Using rev-vdW-DF2 in Quantum ESPRESSO 7.5, we calculate the band gap and density for each of 14 crystals that contain sulfur. The table shows the values.

\begin{tabular}{lrr}
\hline
crystal & band gap (eV) & density (g/cm³) \\
\hline
RhSBr (Pmmn) & 0.00 & 5.4 \\
GeBi4Te6S (P-3m1) & 0.39 & 7.3 \\
Mo4Te5SeS2 (Cm) & 0.29 & 7.0 \\
ReMoS4 (R3m) & 0.00 & 6.4 \\
ZnC2S4 (P2\_1/c) & 0.00 & 2.8 \\
NbW2Mo3Se6S6 (P-62m) & 0.00 & 6.7 \\
Cd4TeSeS2 (P4mm) & 0.00 & 6.2 \\
Mo2TeS3 (P-6m2) & 0.00 & 5.9 \\
PdWSeS3 (P3m1) & 0.00 & 6.8 \\
TaNb3S8 (Imm2) & 0.00 & 5.2 \\
SCl6 (Im-3m) & 0.00 & 2.3 \\
TiTaS4 (P-3m1) & 0.00 & 5.2 \\
Cu2WSe2S2 (P2) & 1.01 & 5.6 \\
PdGeS3 (C2/m) & 1.03 & 4.3 \\
\hline
\end{tabular}

For these crystals, the band gap tells us little about the density: the two show no clear relation. We split the table into the 4 crystals that contain tellurium and the others. The mean density is 6.6 g/cm³ for the first group and 5.1 g/cm³ for the second.